We calculate the band gaps of 14 crystals that contain oxygen. We use LAK and run the calculations in VASP 6.6.1. The table below shows the results. PBEsol provides the relaxed structures. The calculations here start from them. The column of mean atomic mass needs no calculation. The formula determines it.

```
crystal,structure,mean atomic mass (u),band gap (eV)
ZrHf3O8,Pmm2,63,5.14
La2AlGaO6,P4/mmm,47,4.09
HfTiO4,I4_1/a,48,3.77
BaSc2ZrO6,R32,41,3.67
Na2TaNbO6,R3,42,3.27
HfTiO4,P-4m2,48,2.97
W3MoO12,Amm2,52,0.87
Ba2SrIrO6,Fm-3m,65,0.82
InAg5PO6,P312,60,0.00
WMoO5,I4mm,51,0.00
WSn3O8,Immm,56,0.00
NbSnPb2O6,P4/mmm,72,0.00
LiCdO2,R-3m,38,0.00
NbCrTe2O10,P4,40,0.00
```

The band gap neither rises nor falls in any clear way with the mean atomic mass here. The 3 crystals that contain hafnium have a mean band gap of 3.96 eV. The others have a mean of 1.16 eV.